Table of ionisation energy and band gap for films that contain cadmium

For 10 films that contain cadmium, the table gives the ionisation energy and band gap as calculated in VASP 6.6.1 at the PBE+D3(BJ) level. Structure relaxation was done separately, with PBEsol, before these runs.

| crystal | crystal structure | film | ionisation energy (eV) | band gap (eV) |
|---|---|---|---|---|
| CdGeAs2(110) | I-42d | 8.4 Å | 4.9 | 0.57 |
| Cd2SnO4(010) | Pbam | 14.9 Å | 5.8 | 0.59 |
| CdPbS2(10-10) | R-3m | 6.9 Å | 5.5 | 1.22 |
| CdSe(110) | zinc blende | 8.6 Å | 5.7 | 1.42 |
| ZnCd2Te3(11-20) | P3m1 | 9.0 Å | 5.2 | 1.60 |
| Cd3Te2Se(100) | I-4m2 | 4.5 Å | 5.3 | 1.79 |
| Cd2PCl(11-20) | P3m1 | 4.3 Å | 5.7 | 1.98 |
| Zn3Cd2S5(11-20) | R3m | 7.8 Å | 6.1 | 2.25 |
| MgZn2CdS4(11-20) | P3m1 | 9.8 Å | 6.1 | 2.48 |
| CdBiBrO2(010) | P2_1/m | 8.4 Å | 6.3 | 2.88 |

Of all entries, CdBiBrO2(010) has the largest band gap (2.88 eV) and CdGeAs2(110) the smallest band gap (0.57 eV). Crystals with a higher ionisation energy mostly have a larger band gap as well. Cd2SnO4(010) and Cd3Te2Se(100) run counter to this tendency. The ionisation energy of Cd2SnO4(010) (5.8 eV) exceeds that of Cd3Te2Se(100) (5.3 eV), whereas the band gap of Cd2SnO4(010) (0.59 eV) is smaller than that of Cd3Te2Se(100) (1.79 eV).